Calculated density, elastic constant C11 and elastic constant C13 for crystals that contain yttrium

Below are the density, elastic constant C11 and elastic constant C13 of 6 crystals that contain yttrium. Each value was computed with r2SCAN in the unnamed code.

| crystal | structure | density (g/cm³) | C11 (GPa) | C13 (GPa) |
|---|---|---|---|---|
| YB2C2 | P4/mbm | 4.4 | 524.82 | 38.8 |
| Y2AlGaO6 | R3 | 5.8 | 360.15 | 83.5 |
| Y2InN3 | P-3m1 | 6.6 | 331.34 | 88.6 |
| LaY4N5 | R-3m | 6.1 | 304.60 | 83.6 |
| YInO3 | R32 | 6.1 | 272.11 | 112.6 |
| Y2C | R-3m | 4.5 | 150.69 | 22.7 |

Sorted by density, the crystals fall roughly into the same order by elastic constant C13. A higher density usually comes with a higher elastic constant C13. Y2InN3 and YInO3 run against this tendency. Although the density of Y2InN3 is higher, 6.6 g/cm³ as against 6.1 g/cm³, its elastic constant C13 (88.6 GPa) is lower than that of YInO3 (112.6 GPa). The density ranges from 4.4 g/cm³ for YB2C2 to 6.6 g/cm³ for Y2InN3.